### Computed band gaps of crystals that contain hafnium

We compute the band gaps of 16 crystals that contain hafnium with PBEsol+U, using SIESTA 5.4.2, and collect the results in the table. The crystal structures stem from an earlier PBE relaxation. We derive the mean atomic mass from the formula, not from the calculations.

| crystal | structure | mean atomic mass (u) | band gap (eV) |
|---|---|---|---|
| Mg2HfSiO6 | R3 | 35.1 | 4.74 |
| HfO2 | Pca2_1 | 70.2 | 4.13 |
| ZrHf2TiO8 | P-42m | 52.0 | 3.58 |
| KScHf2O6 | Pmm2 | 53.7 | 3.57 |
| ZrHfSi2O8 | P2 | 37.8 | 3.50 |
| Hf2TiSnO8 | P2 | 54.3 | 3.28 |
| SrHf2PbO6 | Pmm2 | 74.8 | 3.21 |
| Hf2TiSnO8 | P-42m | 54.3 | 3.18 |
| ZrHfGe2O8 | P2 | 45.2 | 3.13 |
| Li2HfWO6 | R3 | 47.2 | 2.94 |
| ZrHf2TiO8 | Pmm2 | 52.0 | 2.75 |
| HfTiO4 | P-4m2 | 48.4 | 2.64 |
| KLaHf2O6 | Fm-3m | 63.1 | 2.59 |
| ZrHf2GeO8 | Amm2 | 54.1 | 2.32 |
| Hf2TiVO8 | P-42m | 48.6 | 1.75 |
| HfSnO4 | P-4m2 | 60.2 | 1.63 |

Across the table, the band gap gives no clear guide to the mean atomic mass. Mg2HfSiO6 shows the largest band gap in the table (4.74 eV), while HfSnO4 shows the smallest (1.63 eV). The band gap barely separates SrHf2PbO6 (3.21 eV) from Hf2TiSnO8 (P-42m) (3.18 eV), yet their mean atomic mass differs clearly, at 74.8 u and 54.3 u.